**Lattice parameter a and band gap of crystals of space group I-42d that contain phosphorus**

Here we look at 12 crystals of space group I-42d that contain phosphorus. Their lattice parameter a and band gap were calculated in GPAW with PBE, and the table below shows the results.

```
crystal  a (Å)  band gap (eV)
MgSnP2    5.93          1.197
CdGeP2    5.80          0.621
CdSiP2    5.72          1.415
ZnSnP2    5.70          0.699
CuPbP2    5.65          0.000
CuSnP2    5.57          0.000
GaAlP2    5.53          1.704
ZnSiP2    5.42          1.357
CuGeP2    5.39          0.000
CuSiP2    5.32          0.000
AgPN2     4.89          1.867
LiPN2     4.58          3.805
```

If you compare the lattice parameter a with the band gap, you will not find a consistent pattern in this table.